For this report, the formation energy, mean nearest-neighbour distance and density of 17 crystals of space group P-6m2 that contain selenium were calculated with PET-OMat-S using UPET, and the results are collected in the following table. While the other values come from the calculations, the mean atomic mass is fixed by the formula of each crystal.

| crystal | mean atomic mass (u) | formation energy (eV/atom) | mean nearest-neighbour distance (Å) | density (g/cm³) |
|---|---|---|---|---|
| Sr3Te2Se | 99.5 | -1.78 | 3.29 | 4.59 |
| Cd3Te2Se | 111.9 | -0.29 | 2.99 | 6.77 |
| Pb4Se3S | 137.2 | -0.49 | 2.99 | 6.35 |
| Ca3SeS2 | 43.9 | -2.04 | 2.88 | 2.97 |
| Y2Se2S | 73.6 | -1.73 | 2.78 | 4.06 |
| CsLaTi2Se6 | 84.1 | -1.23 | 2.75 | 5.51 |
| NaLiSe2 | 47.0 | -0.84 | 2.69 | 3.39 |
| Y2MgSe4 | 74.0 | -1.48 | 2.66 | 3.78 |
| Ni2TeSe | 81.0 | -0.19 | 2.57 | 7.94 |
| Nb2SeS | 74.2 | -0.72 | 2.56 | 7.32 |
| Ti3SeS2 | 47.8 | -1.35 | 2.50 | 5.05 |
| V2PSe | 53.0 | -0.65 | 2.43 | 6.05 |
| Ni2SeS | 57.1 | -0.24 | 2.42 | 6.58 |
| V2SeS | 53.2 | -0.67 | 2.42 | 6.10 |
| V2CuAuSe4 | 84.8 | -0.38 | 2.41 | 7.25 |
| Co2SeS | 57.2 | -0.20 | 2.38 | 6.94 |
| Sc2BeP2Se | 40.0 | -0.91 | 2.34 | 2.96 |

Crystals with a higher formation energy tend to have a higher density as well, although this is a general tendency and not a strict rule. Sc2BeP2Se does not follow this trend, however: its formation energy is higher than that of Sr3Te2Se (-0.91 eV/atom against -1.78 eV/atom), yet its density, 2.96 g/cm³, is lower than the 4.59 g/cm³ of Sr3Te2Se. At -0.19 eV/atom, the formation energy of Ni2TeSe is the highest in the table, whereas Ca3SeS2 has the lowest formation energy, with -2.04 eV/atom.